Values of transverse speed of sound, minimum optical phonon frequency and elastic constant C44 in crystals that contain oxygen

For 16 crystals that contain oxygen, the table reports the transverse speed of sound, minimum optical phonon frequency and elastic constant C44 as calculated with SevenNet-0 in SevenNet.

```
crystal             transverse speed of sound (km/s)  min. optical phonon at Γ (cm⁻¹)  C44 (GPa)
Sc2AlRuO6 (R3)                                  3.56                              159         72
Ba2ZrSnO6 (P4/mmm)                              3.65                               77         81
TiSnSO2 (P4/mmm)                                3.52                             −314         34
Sr2ScNbO6 (P4/mmm)                              3.96                             −146         58
SnO2 (P4_2/mnm)                                 3.42                              110         74
BaNaNb2O6 (P4/mmm)                              3.94                               59         67
ZrGe2O6 (P-31m)                                 4.20                              165        118
TiTaPb2O6 (Fm-3m)                               2.80                              −59         64
ZrZnO3 (R-3)                                    2.27                              110         23
LiPbBO4 (I-4)                                   2.18                              147         31
ZrTiZn2O6 (R3)                                  2.81                               67         37
Mg2Zn5CdO8 (R3m)                                2.64                               32         28
BaSrPb2O6 (P4/mmm)                              2.36                              −97         19
ScInCu2O4 (P312)                                2.45                               34         13
NaBiO2 (R-3m)                                   2.07                               30         22
LuAl3O6 (R3)                                    4.03                              154         96
```

In most pairs of crystals, the one with the higher elastic constant C44 also has the higher transverse speed of sound. Compared with Sr2ScNbO6, SnO2 has a higher elastic constant C44 (74 GPa against 58 GPa) and still a transverse speed of sound that is lower (3.42 km/s against 3.96 km/s).

Read each negative frequency in the table as an imaginary one. It signals that the structure is unstable in its present form.